Below are the calculated formation energy and volume per atom of 11 crystals of space group Imm2. The calculations used MACE-MPA-0 as implemented in MACE 0.3.16. The mean atomic mass in the table comes from the formula of each crystal rather than from the calculations.

```
crystal      formation energy (eV/atom)  mean atomic mass (u)  volume per atom (Å³)
Rb2Al2As2O7                       -2.26                    37                  18.7
Sc2GeTe3Se                        -0.91                    89                  28.6
ZrHfTa2NbC5                       -0.78                    78                  11.8
AlGa2In2N5                        -0.46                    47                  13.0
TiSnAs2Se2                        -0.43                    79                  22.8
B3P2N                             -0.33                    18                  10.1
Ga3SbAs2                          -0.27                    80                  25.6
Ga3In2As3N2                       -0.09                    69                  20.2
In5P3N2                           -0.02                    70                  21.7
CoNi2Cu4                           0.08                    62                  11.5
Ga2WB2                             0.25                    69                  12.5
```

In this table, formation energy and volume per atom show no clear relation to each other. In formation energy, the table spans from Rb2Al2As2O7, at -2.26 eV/atom, up to Ga2WB2, at 0.25 eV/atom.